# Formation energy and mean nearest-neighbour distance across crystals that contain chromium

For 9 crystals that contain chromium we have calculated the formation energy and mean nearest-neighbour distance with PBE, and the runs were done in GPAW. The results are tabulated below.

```
crystal	formation energy (eV/atom)	mean nearest-neighbour distance (Å)
CrO2 (fluorite)	-1.6146	2.0412
NbCrSi (P-62m)	-0.5104	2.4816
NbCr2Si6 (C222)	-0.3572	2.4840
V3Cr3Ga2 (Pmm2)	-0.1140	2.3809
CrC (WC type)	-0.0785	2.0390
CrW4 (R-3m)	0.0574	2.6974
CrW3 (Fm-3m)	0.0603	2.6963
CrGa4 (C2/m)	0.0644	2.7065
CrMo2 (I4/mmm)	0.0695	2.6353
```

Mean nearest-neighbour distance runs from 2.0390 Å for CrC up to 2.7065 Å for CrGa4. Mean nearest-neighbour distance and formation energy broadly go together here: a larger mean nearest-neighbour distance usually comes with a higher formation energy. It does not hold for NbCrSi against CrC: mean nearest-neighbour distance 2.4816 Å against 2.0390 Å, but formation energy -0.5104 eV/atom against -0.0785 eV/atom, so the formation energy of NbCrSi is lower.